I ran rSCAN calculations in GPAW 26.7.0 for 8 crystals that contain sulfur. The table gives their band gaps. I took structures that had already been relaxed with PBE. The mean atomic mass is not a result of the calculations. It follows from the formula.

| crystal | structure | band gap (eV) | mean atomic mass (u) |
|---|---|---|---|
| Li3PSe2S2 | Fmm2 | 2.100 | 34.23 |
| CdSO4 | Cmcm | 3.471 | 34.74 |
| Zn2CdS3 | Cmc2_1 | 2.131 | 56.56 |
| ZrIn2S2N2 | P-6m2 | 0.000 | 59.00 |
| Ni2SeS | P-6m2 | 0.000 | 57.10 |
| Na2S | antifluorite | 2.924 | 26.01 |
| Ge2TeS | Cm | 0.841 | 76.23 |
| CdS | wurtzite | 1.500 | 72.23 |

Crystals with a larger band gap mostly have a lower mean atomic mass. It is a tendency, not a strict rule. Against this, CdS has a larger band gap than Ni2SeS (1.500 eV against 0.000 eV). Its mean atomic mass, 72.23 u, is higher than that of Ni2SeS, 57.10 u.